Surface energy, work function and mean nearest-neighbour distance across films that contain selenium

We calculated the surface energy, work function and mean nearest-neighbour distance of 12 films that contain selenium with PBEsol, using Quantum ESPRESSO, and collect the values below.

| crystal | crystal structure | film | surface energy (J/m²) | work function (eV) | mean nearest-neighbour distance (Å) |
|---|---|---|---|---|---|
| CuSe2(001) | Pa-3 | 6.0 Å | 0.273 | 5.232 | 2.411 |
| PdSe2(001) | Pa-3 | 6.2 Å | 0.323 | 5.037 | 2.463 |
| PtGeSe(100) | Pca2_1 | 12.0 Å | 1.187 | 4.881 | 2.422 |
| Pd4Se(001) | P-42_1c | 8.5 Å | 1.447 | 4.847 | 2.445 |
| TeSe(110) | P4/mmm | 17.2 Å | 0.247 | 4.678 | 2.821 |
| PdSe(11-20) | NiAs type | 3.8 Å | 0.550 | 4.673 | 2.474 |
| ZrSiSe(100) | P4/nmm | 5.4 Å | 1.834 | 4.481 | 2.638 |
| Rb2Pd3Se4(010) | Fddd | 8.3 Å | 0.783 | 4.411 | 2.638 |
| SnPb2Te2Se(11-20) | P-3m1 | 6.6 Å | 0.519 | 4.274 | 3.013 |
| Pb4SeS3(11-20) | R-3m | 6.3 Å | 0.626 | 4.269 | 2.783 |
| Pb3SeS2(001) | Immm | 6.3 Å | 0.666 | 4.250 | 2.918 |
| Pb6SeS5(100) | C2/m | 18.9 Å | 0.508 | 4.210 | 2.844 |

The mean nearest-neighbour distance and the work function tend to move in opposite directions. Where the mean nearest-neighbour distance is larger, the work function is mostly smaller. TeSe(110) and Rb2Pd3Se4(010) go against this tendency. TeSe(110) has the larger mean nearest-neighbour distance (2.821 Å against 2.638 Å), yet its work function, 4.678 eV, is larger than that of Rb2Pd3Se4(010), 4.411 eV. A further exception is SnPb2Te2Se(11-20): its mean nearest-neighbour distance of 3.013 Å is larger than the 2.844 Å of Pb6SeS5(100), yet its work function (4.274 eV) is larger than that of Pb6SeS5(100) (4.210 eV).